Computed values of distance to the site's neighbours, maximum gap near the Fermi level and change in volume per atom for silicon-doped crystals

Listed below are the calculated distance to the site's neighbours, maximum gap near the Fermi level and change in volume per atom of 11 silicon-doped crystals. All values come from r2SCAN calculations carried out in the unnamed plane-wave code.

```
crystal,crystal structure,defect,mean distance to neighbours (Å),max. gap near the Fermi level (eV),change in volume (%)
GeBi2O5,Cmc2_1,"Si-doped, cell of 32 atoms",1.642,3.107,-1.0
BaO2,I4/mmm,"Si-doped, cell of 24 atoms",1.654,1.134,7.1
Ge2N2O,Cmc2_1,"Si-doped, cell of 40 atoms",1.709,3.509,-1.0
In2Ge2O7,Fd-3m,"Si-doped, cell of 44 atoms",1.798,2.056,-1.2
Al2O3,R3m,"Si-doped, cell of 35 atoms",1.886,4.748,1.3
Al5GaAs2P4,P3m1,"Si-doped, cell of 48 atoms",2.359,1.568,-0.5
BeCdGe2As4,I-4,"Si-doped, cell of 40 atoms",2.393,0.746,-0.5
AlGa5As3P3,Pm,"Si-doped, cell of 24 atoms",2.397,1.253,-0.1
Ga4Sb2AsP,Pm,"Si-doped, cell of 32 atoms",2.403,0.399,0.3
AlIn4Sb5,Cm,"Si-doped, cell of 30 atoms",2.653,0.256,-0.5
Mg2InAgTe4,I-42m,"Si-doped, cell of 32 atoms",2.683,1.113,-1.0
```

The largest maximum gap near the Fermi level in the table belongs to Si-doped Al2O3, at 4.748 eV, and the smallest to Si-doped AlIn4Sb5, at 0.256 eV. Crystals with a larger maximum gap near the Fermi level tend to have a smaller distance to the site's neighbours. The tendency does not hold for every pair. For Si-doped Al2O3, the maximum gap near the Fermi level is larger than for Si-doped BaO2 (4.748 eV and 1.134 eV), but the distance to the site's neighbours is larger (1.886 Å and 1.654 Å). A further exception is Si-doped Mg2InAgTe4. Its maximum gap near the Fermi level of 1.113 eV is larger than the 0.399 eV of Si-doped Ga4Sb2AsP, yet its distance to the site's neighbours, 2.683 Å, is larger than that of Si-doped Ga4Sb2AsP (2.403 Å). Averaged over the 5 crystals that contain oxygen, the maximum gap near the Fermi level is 2.911 eV. For the remaining crystals the mean is 0.889 eV.